# Formation energy, lattice parameter a, bulk modulus and density of crystals of the Cu3Au type

This table collects calculated formation energy, lattice parameter a, bulk modulus and density for 8 crystals of the Cu3Au type, obtained with r2SCAN in the unnamed code.

| crystal | formation energy (eV/atom) | a (Å) | bulk modulus (GPa) | density (g/cm³) |
|---|---|---|---|---|
| CoAg3 | 0.26 | 4.01 | 111.44 | 9.82 |
| CoAu3 | 0.11 | 4.03 | 152.75 | 16.48 |
| Cd3Cu | 0.10 | 4.19 | 75.54 | 9.08 |
| AcLa3 | 0.01 | 5.39 | 22.73 | 6.83 |
| ThSc3 | 0.01 | 4.74 | 53.27 | 5.73 |
| AuPd3 | -0.07 | 3.96 | 176.86 | 13.78 |
| CoPt3 | -0.15 | 3.87 | 243.91 | 18.45 |
| La3In | -0.39 | 5.07 | 38.93 | 6.76 |

As a tendency, the density increases with the bulk modulus. Compared with AcLa3, ThSc3 goes against the tendency. Its bulk modulus is higher (53.27 GPa against 22.73 GPa), but its density is lower (5.73 g/cm³ against 6.83 g/cm³).

Averaged over the 3 crystals that contain cobalt, the density is 14.92 g/cm³. The remaining crystals average 8.44 g/cm³. The values of density span from 18.45 g/cm³ for CoPt3 down to 5.73 g/cm³ for ThSc3.